Crystals with the wurtzite structure: lattice parameter a and bulk modulus

This table collects calculated lattice parameter a and bulk modulus for 6 crystals with the wurtzite structure, obtained with PW91 as implemented in VASP. Mean atomic masses were obtained from the formulas, not from the calculations.

| crystal | mean atomic mass (u) | a (Å) | bulk modulus (GPa) |
|---|---|---|---|
| GaAs | 72.3 | 4.05 | 61.06 |
| AlAs | 51.0 | 4.04 | 67.73 |
| AlN | 20.5 | 3.13 | 195.30 |
| SiGe | 50.4 | 3.95 | 74.03 |
| InAs | 94.9 | 4.37 | 48.92 |
| InN | 64.4 | 3.58 | 122.37 |

The lattice parameter a ranges from 3.13 Å for AlN to 4.37 Å for InAs. Without a single exception, ranking the entries by lattice parameter a gives the opposite sequence to ranking them by bulk modulus. For AlAs 4.04 Å, GaAs 4.05 Å, InAs 4.37 Å, which differ only in one element taken down a group, the lattice parameter a grows at each step. Taking only the 3 crystals that contain arsenic, the mean lattice parameter a comes to 4.15 Å. The remaining crystals give 3.55 Å.